Crystals that contain cadmium: mean nearest-neighbour distance and longitudinal speed of sound

The table lists the mean nearest-neighbour distance and longitudinal speed of sound of 13 crystals that contain cadmium. All values were calculated with PET-OMAD-S in UPET.

| crystal | structure | mean nearest-neighbour distance (Å) | longitudinal speed of sound (km/s) |
|---|---|---|---|
| Cd2SiGeAs4 | I-4 | 2.4437 | 4.3 |
| CdO | wurtzite | 2.1864 | 4.3 |
| Zn4Cd6TeSe3S6 | P1 | 2.4364 | 4.1 |
| Zn5CdTe3S3 | P3m1 | 2.4401 | 4.1 |
| Zn5CdTe2Se3S | Cm | 2.4523 | 4.0 |
| Zn2Cd2TeSeS2 | Fmm2 | 2.4505 | 4.0 |
| Zn3CdTeSe3 | R3m | 2.5018 | 4.0 |
| CdPbS2 | R-3m | 2.7777 | 3.8 |
| Cd2As3P | C2 | 2.4343 | 3.6 |
| Cd2TeS | P-4m2 | 2.6159 | 3.5 |
| TlCd2AgSe4 | I-42m | 2.6196 | 3.3 |
| AlInCdSe4 | I-4 | 2.4711 | 3.3 |
| Cd4Te3Se | Amm2 | 2.7252 | 3.2 |

- Of all crystals listed, CdPbS2 has the largest mean nearest-neighbour distance (2.7777 Å). CdO has the smallest mean nearest-neighbour distance (2.1864 Å).
- In this table, the longitudinal speed of sound mostly falls as the mean nearest-neighbour distance rises. A few crystals may depart from this.
- An example against the trend is CdPbS2. Its mean nearest-neighbour distance of 2.7777 Å exceeds the 2.4711 Å of AlInCdSe4. Its longitudinal speed of sound of 3.8 km/s is nonetheless higher than that of AlInCdSe4, which is 3.3 km/s.
- Cd2SiGeAs4 and Cd2As3P likewise depart from the tendency. Of the two, Cd2SiGeAs4 has the larger mean nearest-neighbour distance (2.4437 Å against 2.4343 Å). Its longitudinal speed of sound (4.3 km/s) is still higher than that of Cd2As3P (3.6 km/s).

These calculations say nothing about whether all the crystals can be made. A few of them exist only on paper.